The table lists 7 crystals that contain oxygen. For each, it gives the maximum zone-centre phonon frequency without LO shift and mean nearest-neighbour distance. All values were calculated with LDA+U in SIESTA.

| crystal | structure | max. phonon at Γ, no LO shift (cm⁻¹) | mean nearest-neighbour distance (Å) |
|---|---|---|---|
| ZnO | rock salt | 261.70 | 2.1041 |
| NiO | rock salt | 342.85 | 2.0672 |
| VCrCl2O2 | Pmm2 | 653.09 | 2.0905 |
| TiSnPb2O6 | Fm-3m | 824.49 | 2.1275 |
| TiSiO4 | Cmmm | 870.91 | 1.8146 |
| TaSbO5 | I4mm | 1016.33 | 1.8851 |
| TiSiO4 | F-43m | 1074.64 | 1.6497 |

The top value of the mean nearest-neighbour distance belongs to TiSnPb2O6: 2.1275 Å. The bottom value belongs to TiSiO4 (F-43m): 1.6497 Å. The mean nearest-neighbour distance and the maximum zone-centre phonon frequency without LO shift tend to move in opposite directions. A larger mean nearest-neighbour distance usually comes with a lower maximum zone-centre phonon frequency without LO shift. Not every pair fits. TiSnPb2O6 has the larger mean nearest-neighbour distance, 2.1275 Å compared with 2.0672 Å for NiO. Its maximum zone-centre phonon frequency without LO shift, 824.49 cm⁻¹, is higher than the 342.85 cm⁻¹ of NiO.